### A table of mean nearest-neighbour distance, formation energy and density of states near the Fermi level for crystals that contain niobium

What this table holds is the mean nearest-neighbour distance, formation energy and density of states near the Fermi level of 10 crystals that contain niobium. None of it is measured: every value comes from r2SCAN+rVV10 calculations run in the unnamed plane-wave code.

| crystal | structure | mean nearest-neighbour distance (Å) | formation energy (eV/atom) | DOS within 0.2 eV of the Fermi level (states/eV per atom) |
|---|---|---|---|---|
| Ti2Nb2CN3 | P4mm | 2.12 | -1.461 | 0.4 |
| Nb4WCN4 | R3m | 2.17 | -0.847 | 0.4 |
| NbN | NiAs type | 2.21 | -1.395 | 0.2 |
| Nb2GaC | R-3m | 2.34 | -0.553 | 0.4 |
| NbMoSeS3 | Pm | 2.44 | -1.102 | 0.4 |
| NbSi2 | P6_422 | 2.57 | -0.563 | 0.4 |
| TiNbSi | P-62m | 2.57 | -0.742 | 0.7 |
| TiTaNbRu3 | P4mm | 2.66 | -0.492 | 0.7 |
| TaNb | Cmmm | 2.85 | 0.005 | 1.3 |
| Ti5Nb | P-62m | 2.89 | 0.060 | 1.4 |

If you run down the column, Ti5Nb has the highest formation energy at 0.060 eV/atom, and Ti2Nb2CN3 has the lowest at -1.461 eV/atom. The formation energy and the mean nearest-neighbour distance go the same way on the whole, in that the higher the one, the larger the other, as a rule rather than without fail. An exception is Nb2GaC: its formation energy is higher than that of TiNbSi (-0.553 eV/atom against -0.742 eV/atom), yet its mean nearest-neighbour distance is smaller (2.34 Å against 2.57 Å).